This table brings together 9 crystals of two elements and their Fermi velocity, density, volume per atom and degree of spin polarisation near the Fermi level. The numbers come from r2SCAN calculations run in VASP.

\begin{tabular}{lrrrrr}
\hline
crystal & structure & mean Fermi velocity (×10⁵ m/s) & density (g/cm³) & volume per atom (Å³) & degree of spin polarisation (\%) \\
\hline
CoH & rock salt & 4.029 & 7.952 & 6.3 & 59.0 \\
MnGa2 & P4/mmm & 6.100 & 6.601 & 16.3 & 13.0 \\
CoPb & CsCl type & 6.030 & 12.409 & 17.8 & 6.5 \\
Fe3As & Cu3Au type & 5.330 & 7.909 & 12.7 & 20.7 \\
Ni2Pd & P-3m1 & 3.015 & 10.093 & 12.3 & 75.5 \\
Fe2Ni & CdI2 type & 3.230 & 8.204 & 11.5 & 71.0 \\
FeNi3 & P4/mmm & 3.173 & 8.868 & 10.9 & 73.8 \\
Co2Rh & CdI2 type & 3.656 & 10.093 & 12.1 & 69.2 \\
GdC2 & I4/mmm & 8.364 & 6.935 & 14.5 & 10.4 \\
\hline
\end{tabular}

If you sort the crystals by degree of spin polarisation near the Fermi level, the Fermi velocity generally falls as you go, if not at every single step. Not every crystal fits, though. MnGa2 has a higher degree of spin polarisation near the Fermi level than CoPb (13.0 % against 6.5 %), yet a higher Fermi velocity (6.100 ×10⁵ m/s against 6.030 ×10⁵ m/s). Looking down the degree of spin polarisation near the Fermi level column, the largest value belongs to Ni2Pd (75.5 %) and the smallest to CoPb (6.5 %).